## Calculated volume per atom and density, crystals that contain aluminium

The following table holds volume per atom and density of 9 crystals that contain aluminium, as computed with PBEsol in the unnamed code.

```
crystal            volume per atom (Å³)  density (g/cm³)
AlIr (CsCl type)                 13.353            13.63
Nb6AlGa (Pm-3)                   16.895             8.04
Al5Co4Pt (P4/mmm)                11.867             7.92
Al5Co4Ru (P4/mmm)                11.678             6.71
AlCo2Si (P2_1)                   11.146             6.44
Al3Co2 (P-3m1)                   13.310             4.96
Ba2Al3FeO8 (P3)                  15.062             4.25
ScAlCu2SeS3 (P1)                 19.701             3.94
Al2O3 (P-4m2)                    10.217             3.31
```

The volume per atom is largest for ScAlCu2SeS3 (19.701 Å³) and smallest for Al2O3 (10.217 Å³). In this table the volume per atom and the density show no clear relation. A crystal's density equals its mean atomic mass divided by its volume per atom. Taking the mass in u and the volume in Å³, a factor of 1.6605 yields the density in g/cm³. AlIr matches Al3Co2 closely in volume per atom (13.353 Å³ against 13.310 Å³) but not in density, where it has 13.63 g/cm³ against 4.96 g/cm³.